# Films with (11-20) faces and their calculated surface energy and mean nearest-neighbour distance

The following table gives the calculated surface energy and mean nearest-neighbour distance for each of 6 films with (11-20) faces. All values were obtained with PBEsol in GPAW 26.7.0.

```
crystal	crystal structure	film	surface energy (J/m²)	mean nearest-neighbour distance (Å)
Ag3Pd(11-20)	P-6m2	8.5 Å	1.38	2.731
Al2AsP(11-20)	R3m	15.8 Å	0.89	2.379
PtTe2(11-20)	CdI2 type	10.1 Å	0.87	2.602
SrGaCu2(11-20)	R-3m	6.4 Å	1.05	2.588
TiSiC2(11-20)	P3m1	9.7 Å	2.05	1.883
Ba2N(11-20)	R-3m	5.9 Å	0.41	2.488
```

Among these crystals, TiSiC2(11-20) has the highest surface energy and Ba2N(11-20) the lowest. For these crystals, knowing the mean nearest-neighbour distance tells us little about the surface energy.